The table lists substitution energy and density of states near the Fermi level for 11 point defects in crystals that contain strontium. All values were calculated with r2SCAN in GPAW.

```
crystal   crystal structure                      defect  substitution energy (eV)  DOS within 0.4 eV of the Fermi level (states/eV per atom)
SrCuP              P6_3/mmc  Si-doped, cell of 24 atoms                      1.65                                                      0.136
SrAl2Si2              P-3m1  Sn-doped, cell of 30 atoms                      0.89                                                      0.125
SrCu4As2               R-3m  Lu-doped, cell of 28 atoms                      0.42                                                      0.198
SrCu2As2             I4/mmm  Au-doped, cell of 25 atoms                      0.29                                                      0.325
SrSi2              I4_1/amd  Ba-doped, cell of 30 atoms                      0.20                                                      0.291
SrGa2                P6/mmm  Ba-doped, cell of 24 atoms                      0.14                                                      0.384
SrAg2Ge2             I4/mmm  Ba-doped, cell of 25 atoms                      0.09                                                      0.317
SrAuSi3                I4mm  Ge-doped, cell of 25 atoms                      0.05                                                      0.249
KSrNbPO6              F-43m  Ta-doped, cell of 40 atoms                     -0.04                                                      0.393
SrAg2Si2             I4/mmm  La-doped, cell of 25 atoms                     -0.92                                                      0.292
SrN2                 I4/mmm   O-doped, cell of 24 atoms                     -1.61                                                      0.523
```

Substitution energy and density of states near the Fermi level tend to move in opposite directions. Where the substitution energy is higher, the density of states near the Fermi level is usually lower. Au-doped SrCu2As2 and Ge-doped SrAuSi3 are one exception. The substitution energy of Au-doped SrCu2As2 is higher (0.29 eV against 0.05 eV). But its density of states near the Fermi level is higher (0.325 states/eV per atom against 0.249 states/eV per atom). Compare also Ba-doped SrGa2 with La-doped SrAg2Si2. The substitution energy is higher for Ba-doped SrGa2 (0.14 eV) than for La-doped SrAg2Si2 (-0.92 eV). The density of states near the Fermi level of Ba-doped SrGa2 (0.384 states/eV per atom) is nevertheless higher than that of La-doped SrAg2Si2 (0.292 states/eV per atom). The highest density of states near the Fermi level in the table belongs to O-doped SrN2. The lowest belongs to Sn-doped SrAl2Si2. All defects here are neutral. The energies refer to exchanging atoms with the pure elements.